### Electronic permittivity and effective hole mass for a set of crystals that contain sulfur

Calculations with r2SCAN+D4 in the unnamed plane-wave code were performed for 8 crystals that contain sulfur, and the resulting electronic permittivity and effective hole mass are collected in the table below.

| crystal | structure | electronic relative permittivity | hole mass (mₑ) |
|---|---|---|---|
| Al2TeS2 | I4_1md | 5.2 | 1.76 |
| Cs6TeSF2 | Fm-3m | 3.6 | 1.10 |
| BaSrCu2S2F2 | P4mm | 5.0 | 1.03 |
| LiMg2InS4 | I-42m | 4.2 | 0.69 |
| Be2GaCuS4 | I-42m | 6.0 | 0.64 |
| Be2InCuS4 | I-42m | 6.1 | 0.60 |
| Mg6Se5S | P-62m | 5.7 | 0.50 |
| Al4TeSe2S | P3m1 | 6.1 | 0.32 |

The smallest effective hole mass is obtained for Al4TeSe2S, with 0.32 mₑ, and the largest for Al2TeS2, with 1.76 mₑ. For most entries, a higher electronic permittivity is accompanied by a smaller effective hole mass. Al2TeS2 and LiMg2InS4 run against this tendency. Although Al2TeS2 has the higher electronic permittivity (5.2, compared with 4.2 for LiMg2InS4), its effective hole mass of 1.76 mₑ is larger than the 0.69 mₑ of LiMg2InS4.